# Table: minimum direct gaps of crystals of space group Cmmm that contain oxygen

This table covers 9 crystals of space group Cmmm that contain oxygen. It shows minimum direct gaps. These were computed with HSE06@PBE, using GPAW 26.7.0. The atomic positions and cells were first relaxed with PBE. Note on the mass column: it is taken from the formula, not from the calculations.

```
crystal    mean atomic mass (u)  minimum direct gap (eV)
Al2TeO6                    30.8                      2.2
LiInO2                     38.4                      2.8
Hf2SiGeO8                  48.8                      3.3
NaLiNb2O6                  31.2                      4.0
Nb2O5                      38.0                      4.0
Zr3GeO8                    39.5                      4.0
LiGaO2                     27.2                      4.4
La3TaO7                    64.5                      5.5
LiAlO2                     16.5                      5.7
```

LiAlO2 has the largest minimum direct gap, at 5.7 eV. Al2TeO6 has the smallest, at 2.2 eV. Is mean atomic mass related to minimum direct gap in this table? Not in any clear way. Consider LiAlO2 5.7 eV, LiGaO2 4.4 eV, LiInO2 2.8 eV. Here the minimum direct gap decreases with each step down the group.